**Crystals that contain antimony: band gap and formation energy**

The table below lists the band gap and formation energy of 10 crystals that contain antimony, calculated with LDA in GPAW. No calculation lies behind the mean atomic mass, which is determined by the composition given in the formula. Calculated band gaps from LDA usually come out smaller than the measured values.

```
crystal           structure  mean atomic mass (u)  band gap (eV)  formation energy (eV/atom)
AlSbAsP                P3m1                 63.66            0.0                      -0.050
AlGa5Sb6                 Pm                 92.18            0.2                      -0.135
AlIn4SbAsP3              Pm                 77.59            0.0                      -0.195
Al2In8SbAs3P6            Pm                 75.24            0.0                      -0.228
Bi5SbTe5Se4              Cm                141.37            0.1                      -0.246
Al4Ni8BiSb3              Cm                 71.98            0.0                      -0.328
VFeSb          half-Heusler                 76.18            0.3                      -0.345
Al3InSbP3              Pmm2                 51.31            0.8                      -0.362
K5AuSbP              P6_3mc                 68.15            0.6                      -0.461
NbFeSb         half-Heusler                 90.17            0.5                      -0.497
```

The 3 crystals that contain arsenic have a mean band gap of 0.0 eV, while the remaining ones average 0.4 eV. Sorting the table by formation energy shows the band gap changing in the opposite direction in most cases, if not in all. Compare AlGa5Sb6 with Al4Ni8BiSb3. The former has the higher formation energy, -0.135 eV/atom against -0.328 eV/atom, but its band gap is larger, 0.2 eV against 0.0 eV.